For 17 crystals of space group P-4m2, we calculated density and volume per atom with PBE in VASP. The results are in the table. The mean atomic mass was not computed. It is taken from each formula.

\begin{tabular}{lrrr}
\hline
crystal & mean atomic mass (u) & density (g/cm³) & volume per atom (Å³) \\
\hline
B & 10.8 & 1.9 & 9.45 \\
Be2S3 & 22.8 & 2.3 & 16.68 \\
TiO2 & 26.6 & 4.4 & 10.12 \\
Si7P & 28.4 & 2.7 & 17.71 \\
Y2Si3O & 46.3 & 4.3 & 17.91 \\
Mg3TeSe2 & 59.7 & 3.4 & 29.08 \\
Sc2AsSe & 61.0 & 3.6 & 28.06 \\
AlMo3C & 65.4 & 7.5 & 14.38 \\
NbIn2S3 & 69.8 & 5.4 & 21.28 \\
Ga3BSb2 & 77.2 & 5.5 & 23.19 \\
Sc2BSb3 & 77.7 & 6.2 & 20.82 \\
MgCd3Se4 & 84.7 & 4.8 & 29.09 \\
Zn2Sn5N & 92.3 & 6.6 & 23.32 \\
In2Sb3O & 101.8 & 6.5 & 26.20 \\
HgCdSe2 & 117.7 & 6.4 & 30.37 \\
Bi2Te2O & 137.8 & 7.7 & 29.79 \\
DyW2 & 176.7 & 13.0 & 22.60 \\
\hline
\end{tabular}

In most cases, the crystal with the higher density also has the higher mean atomic mass. The trend fails for AlMo3C and MgCd3Se4. AlMo3C has the higher density of the two, 7.5 g/cm³ against 4.8 g/cm³. Still, its mean atomic mass is lower, at 65.4 u against 84.7 u.

MgCd3Se4 is less dense than AlMo3C even with heavier atoms. Each atom takes up 29.09 Å³, against 14.38 Å³ in AlMo3C. Density is the mean atomic mass over the volume per atom, so the extra room decides it. TiO2 and Mg3TeSe2 break the trend too. The density is 4.4 g/cm³ for TiO2 and 3.4 g/cm³ for Mg3TeSe2, so it is higher for TiO2. The mean atomic mass is 26.6 u for TiO2 and 59.7 u for Mg3TeSe2, so TiO2's mean atomic mass is lower. The volume per atom of Mg3TeSe2 is 29.08 Å³, and that of TiO2 is 10.12 Å³. This is why Mg3TeSe2 is less dense despite its heavier atoms. Density is mean atomic mass divided by volume per atom. Of all crystals here, DyW2 has the highest density (13.0 g/cm³) and B the lowest density (1.9 g/cm³).